Crystals of space group Amm2 that contain oxygen and their calculated minimum direct gap and formation energy

The following table gives minimum direct gap and formation energy for 13 crystals of space group Amm2 that contain oxygen. The values were obtained from PBEsol calculations performed with Quantum ESPRESSO 7.5. The mean atomic mass column follows from the formulas and is not an outcome of the calculations.

```
crystal,minimum direct gap (eV),mean atomic mass (u),formation energy (eV/atom)
MgZnCd2O4,0.35,47,-1.5125
ZnCdSn4O10,0.90,51,-1.5619
MgZn3O4,1.26,36,-1.7460
VPb2BiO6,1.27,77,-1.6056
NbSn2SbO6,1.29,55,-1.6878
VPb2AsO6,1.45,64,-1.6161
ZnCdGe4O10,1.70,39,-1.5383
NbPb2SbO6,2.14,73,-1.7286
ZrHfSn2Pb4O12,2.43,76,-2.0270
Mg2CrWO8,2.63,34,-2.2987
Li4CrMoO8,2.89,22,-2.1032
KTi2AlO6,3.21,26,-2.8078
ZnCdSi4O10,3.41,28,-2.2758
```

In terms of minimum direct gap, ZnCdSi4O10 (3.41 eV) and MgZnCd2O4 (0.35 eV) mark the two ends of the range. In general, the formation energy is lower where the minimum direct gap is larger, although the trend is not strict. ZnCdGe4O10 and MgZn3O4 run against this tendency. The minimum direct gap of ZnCdGe4O10 is larger (1.70 eV against 1.26 eV), yet its formation energy is higher (-1.5383 eV/atom against -1.7460 eV/atom). Along ZnCdSi4O10 3.41 eV, ZnCdGe4O10 1.70 eV, ZnCdSn4O10 0.90 eV, the minimum direct gap declines consistently as the varying element descends its group.